Calculated values (PBEsol, VASP) of the work function, maximum atomic spin moment and mean nearest-neighbour distance are listed for 9 films with (001) faces.

```
crystal          crystal structure                     film  work function (eV)  max. spin moment of an atom (μB)  mean nearest-neighbour distance (Å)
EuS(001)                         –   9 Å, Eu at the surface                 2.5                               6.6                               2.8229
MnAl2FeSn2(001)              P-4m2                   17.9 Å                 4.6                               2.2                               2.5553
MgMn2CdGe2(001)                  –  13 Å, Cd at the surface                 4.1                               2.1                               2.5615
MnAlGe(001)                 P4/nmm                   11.7 Å                 4.6                               2.0                               2.5519
Co(001)                      Fd-3m                    4.3 Å                 4.4                               1.8                               2.2494
Co4Pt2Rh3(001)                   –  12 Å, Pt at the surface                 5.4                               1.8                               2.5201
CoNi4(001)                    C2/m                   10.5 Å                 4.7                               1.7                               2.3947
FeCoMoB4(001)                    –  12 Å, Fe at the surface                 4.7                               1.6                               1.9331
SrNiO2(001)                   Cmcm                    3.7 Å                 3.3                               0.7                               1.9668
```

In most cases, the crystal with the larger mean nearest-neighbour distance also has the larger maximum atomic spin moment. An exception: the mean nearest-neighbour distance of MgMn2CdGe2(001) is larger than that of MnAl2FeSn2(001) (2.5615 Å against 2.5553 Å), but its maximum atomic spin moment is smaller (2.1 μB against 2.2 μB).